## Elastic constant C12 and elastic constant C33 of crystals of four elements

We calculated the elastic constant C12 and elastic constant C33 of 19 crystals of four elements at the PET-OMat-S level with UPET 0.3.1. The values are listed in the table below.

```
crystal              C12 (GPa)  C33 (GPa)
TaNb4C2N3 (P-6m2)          168     687.99
TiWCN (P3)                 201     569.72
HfTi2VO8 (P422)            601     478.24
HfTi2NbO8 (P422)           144     455.27
Ti8Al2C3N3 (P3m1)           93     332.50
BaHfTi2O6 (P4/mmm)         140     320.11
Hf3Ti3Al2C4 (P-3m1)         83     297.74
CoRuSiGe (P4mm)            143     240.24
Al4Co2CuRu (I4/mmm)         82     207.86
Li2ScTiRh4 (R-3m)           98     205.73
FeCuSbAs (P3m1)             70     159.10
Li2NbVSe6 (P4/m)            43     120.54
Mg2Be2TeSe3 (R3m)           30     115.17
Ga2In3Sb4As (R3m)           27      82.02
Al2In5Sb2N5 (R3m)           53      73.09
Hg8Te3SeS4 (P3m1)           33      69.14
CsTi2PC (P4mm)              64      64.12
Ca2AgAuSb4 (P-4m2)          30      63.62
Rb2HfCdSe4 (P-6m2)          37      14.77
```

The values of elastic constant C33 span the interval between 14.77 GPa, for Rb2HfCdSe4, and 687.99 GPa, for TaNb4C2N3. On the whole, the elastic constant C12 tends to be higher where the elastic constant C33 is higher.

A comparison of Mg2Be2TeSe3 and CsTi2PC runs against this tendency. Mg2Be2TeSe3 has the higher elastic constant C33 of the two (115.17 GPa against 64.12 GPa), while its elastic constant C12 (30 GPa) is lower than that of CsTi2PC (64 GPa). A mean elastic constant C33 of 415.82 GPa is found for the 4 crystals that contain nitrogen, and a mean of 192.91 GPa for all others.